**Calculated mean nearest-neighbour distance, elastic constant C44 and elastic constant C11 for crystals of space group P3m1 that contain ruthenium**

We consider 11 crystals of space group P3m1 that contain ruthenium. Their mean nearest-neighbour distance, elastic constant C44 and elastic constant C11 were calculated with MACE at the MACE-MPA-0 level and are listed below.

```
crystal	mean nearest-neighbour distance (Å)	C44 (GPa)	C11 (GPa)
PdIrRuSi6	2.454	12	203.1
Ni2Ru5Si2Ge2	2.464	15	325.8
Ni6Ru2Si3Ge	2.395	39	297.4
Al3NiCuRu	2.533	46	278.9
CuRu	2.610	71	343.2
Co8RhRu	2.496	82	366.8
CoNi2Ru	2.495	87	376.8
Co5Ru3	2.503	95	396.9
Co3Ir2Ru	2.535	100	527.1
CoNiRu2	2.534	104	433.6
NiIr2Ru	2.599	119	581.6
```

A tendency can be seen in the table: a larger mean nearest-neighbour distance mostly comes with a higher elastic constant C44. Compare Al3NiCuRu with CoNi2Ru. The mean nearest-neighbour distance is larger for Al3NiCuRu (2.533 Å, against 2.495 Å), while the elastic constant C44 of Al3NiCuRu is lower (46 GPa, against 87 GPa). The tendency is also not followed by CuRu and Co5Ru3. In this pair it is CuRu that has the larger mean nearest-neighbour distance, at 2.610 Å compared with 2.503 Å for Co5Ru3. Its elastic constant C44, however, is lower, amounting to 71 GPa as against 95 GPa. The mean nearest-neighbour distance ranges from 2.395 Å for Ni6Ru2Si3Ge to 2.610 Å for CuRu.